Calculated net spin moment per atom and band gap for crystals of two elements

We calculated net spin moment per atom and band gap for 9 crystals of two elements with HSEsol, using VASP. The table gives the results. All structures had been relaxed with rev-vdW-DF2 before these calculations. Unlike the other columns, the mean atomic mass comes from the formula alone.

<table>
<tr><th>crystal</th><th>structure</th><th>net moment per atom (μB)</th><th>mean atomic mass (u)</th><th>band gap (eV)</th></tr>
<tr><td>CrS2</td><td>CdI2 type</td><td>0.72</td><td>38.7</td><td>0.000</td></tr>
<tr><td>MnCl2</td><td>R-3m</td><td>1.67</td><td>41.9</td><td>4.380</td></tr>
<tr><td>CoCl2</td><td>CdI2 type</td><td>1.00</td><td>43.3</td><td>3.788</td></tr>
<tr><td>FeSe</td><td>rock salt</td><td>2.00</td><td>67.4</td><td>0.000</td></tr>
<tr><td>MnBr2</td><td>C2/m</td><td>0.00</td><td>71.6</td><td>4.292</td></tr>
<tr><td>NiBr2</td><td>CdI2 type</td><td>0.67</td><td>72.8</td><td>3.058</td></tr>
<tr><td>CrBr3</td><td>R-3</td><td>0.75</td><td>72.9</td><td>2.822</td></tr>
<tr><td>MnI2</td><td>CdI2 type</td><td>1.67</td><td>102.9</td><td>3.009</td></tr>
<tr><td>FeI2</td><td>CdI2 type</td><td>1.33</td><td>103.2</td><td>0.000</td></tr>
</table>

The largest net spin moment per atom is found for FeSe and the smallest net spin moment per atom for MnBr2, at 2.00 μB and 0.00 μB. The band gap and the net spin moment per atom show no clear relation in this table. The band gap of NiBr2 (3.058 eV) is close to that of MnI2 (3.009 eV), yet their net spin moment per atom differs clearly, 0.67 μB against 1.67 μB. Of the crystals listed, 3 contain bromine. Their mean net spin moment per atom is 0.47 μB, compared with 1.40 μB for the others.